We now look at 6 films with (010) faces. Their net spin moment per atom and density of states near the Fermi level, as given below, come from revPBE calculations carried out in SIESTA 5.4.2. All structures had first been relaxed with PBE, and the calculations were then done on those structures.

| crystal | crystal structure | film | net moment per atom (μB) | DOS within 0.2 eV of the Fermi level (states/eV per atom) |
|---|---|---|---|---|
| FeCo(010) | Cmme | 8.1 Å | 2.25 | 1.03 |
| Fe3Sn2Sb4(010) | – | 10 Å, Sn at the surface | 0.59 | 0.85 |
| Fe3Sb4As2(010) | – | 10 Å, As at the surface | 0.54 | 0.75 |
| FeSb2(010) | – | 10 Å, Sb at the surface | 0.53 | 0.76 |
| TiRuO4(010) | Cmmm | 6.7 Å | 0.29 | 0.55 |
| Fe3Sb4P2(010) | – | 10 Å, P at the surface | 0.16 | 0.62 |

The largest net spin moment per atom in the table belongs to FeCo(010) (2.25 μB). The smallest net spin moment per atom belongs to Fe3Sb4P2(010) (0.16 μB). There is a general tendency for the density of states near the Fermi level to be higher in crystals whose net spin moment per atom is larger. An exception appears with Fe3Sb4As2(010) and FeSb2(010). The density of states near the Fermi level of Fe3Sb4As2(010) is lower (0.75 states/eV per atom, against 0.76 states/eV per atom for FeSb2(010)), even though Fe3Sb4As2(010) has the larger net spin moment per atom (0.54 μB, against 0.53 μB).